### Table of Poisson's ratio, density and shear modulus for crystals of space group R-3m that contain palladium

Calculations with SevenNet-l3i5, performed in SevenNet 0.13.0, provide the Poisson's ratio, density and shear modulus of the 7 crystals of space group R-3m that contain palladium shown below. As a quantity determined by the formula, the mean atomic mass is not among the calculated results.

```
crystal    mean atomic mass (u)  Poisson's ratio  density (g/cm³)  shear modulus (GPa)
BaPd4O8                    53.2           0.3032             5.46                 31.4
Pd3Bi2Te2                 141.8           0.3593            10.27                 23.1
Pd3Bi2O2                  109.9           0.3840             9.61                 21.7
Co2Ni2Pd                   68.3           0.3141             9.61                 80.9
Pd3Bi2Se2                 127.9           0.3696             9.76                 19.6
FePdSi4                    45.8           0.4396             5.34                 17.4
LiPd                       56.7           0.3393             6.62                 28.8
```

- Crystals with a higher Poisson's ratio generally have a lower shear modulus.
- Against this tendency, the shear modulus of Pd3Bi2O2 is higher than that of Pd3Bi2Se2, 21.7 GPa as opposed to 19.6 GPa, even though Pd3Bi2O2 has the higher Poisson's ratio of the two (0.3840 as opposed to 0.3696).
- Of the crystals listed, FePdSi4 has the highest Poisson's ratio, at 0.4396, and BaPd4O8 has the lowest, at 0.3032.